## Computed change in volume per atom, substitution energy and maximum gap near the Fermi level, antimony-doped crystals

The change in volume per atom, substitution energy and maximum gap near the Fermi level shown here were calculated for 12 antimony-doped crystals with CP2K 2026.2 at the PBE level.

| crystal | crystal structure | defect | change in volume (%) | substitution energy (eV) | max. gap near the Fermi level (eV) |
|---|---|---|---|---|---|
| NaPN2 | I-42d | Sb-doped, cell of 32 atoms | 5.4 | 4.562 | 3.3 |
| Ba2MgWO6 | Fm-3m | Sb-doped, cell of 40 atoms | 3.8 | 6.547 | 1.3 |
| Si3Ge3N8 | Pm | Sb-doped, cell of 28 atoms | 3.8 | 4.407 | 1.6 |
| Al5GaAs6 | Pmm2 | Sb-doped, cell of 24 atoms | 2.1 | 0.706 | 1.1 |
| Al5GaAs3P3 | Cm | Sb-doped, cell of 24 atoms | 2.0 | 0.862 | 1.2 |
| Si3Ge5 | P3m1 | Sb-doped, cell of 32 atoms | 2.0 | 0.863 | 0.2 |
| Si | diamond | Sb-doped, cell of 32 atoms | 1.5 | 1.082 | 0.6 |
| SiGe | zinc blende | Sb-doped, cell of 32 atoms | 1.4 | 1.133 | 0.5 |
| Ge3TeSeS | Cm | Sb-doped, cell of 24 atoms | 0.4 | 1.191 | 0.4 |
| CdTe | Imm2 | Sb-doped, +1% biaxial strain in the (110) plane, cell of 32 atoms | 0.1 | 1.514 | 0.5 |
| Pb6Te5Se | C2/m | Sb-doped, cell of 24 atoms | -0.8 | 1.356 | 0.4 |
| Ge2SnTe2Se | P3m1 | Sb-doped, cell of 24 atoms | -1.1 | 0.720 | 0.4 |

- The change in volume per atom ranges from -1.1 % for Sb-doped Ge2SnTe2Se to 5.4 % for Sb-doped NaPN2.
- Crystals with larger maximum gaps near the Fermi level mostly have larger changes in volume per atom as well.
- Compare Sb-doped CdTe and Sb-doped Si3Ge5. With 0.5 eV, the maximum gap near the Fermi level of Sb-doped CdTe is larger than the 0.2 eV of Sb-doped Si3Ge5, yet its change in volume per atom, 0.1 %, is smaller than 2.0 %.
- The mean change in volume per atom is -0.4 % among the 4 crystals that contain tellurium and 2.8 % among the others.

Each defect is neutral. Its energy assumes that atoms are exchanged with the pure elements.